# Table of lattice parameter b and lattice parameter a for crystals of space group Ima2 that contain antimony

This report covers 6 crystals of space group Ima2 that contain antimony. Their lattice parameter b and lattice parameter a were obtained from PBEsol calculations carried out with GPAW 26.7.0.

```
crystal     b (Å)  a (Å)
In2SbAs     8.900  8.888
Al3GaSbAs3  8.206  8.202
Al3BSbAs3   7.917  7.866
GaInSb2     8.930  8.921
GaB3SbAs3   7.267  7.221
Al3InSbAs3  8.328  8.338
```

The largest lattice parameter a belongs to GaInSb2 (8.921 Å), the smallest lattice parameter a to GaB3SbAs3 (7.221 Å). Sorting the crystals by lattice parameter b gives exactly the same order as sorting them by lattice parameter a, with no exception. If we split the table into the 3 crystals that contain indium and the rest, the mean lattice parameter a comes out at 8.716 Å and 7.763 Å respectively. Not all of these crystals need be possible to make. Calculations like these cannot settle that, and some of the structures exist only on paper.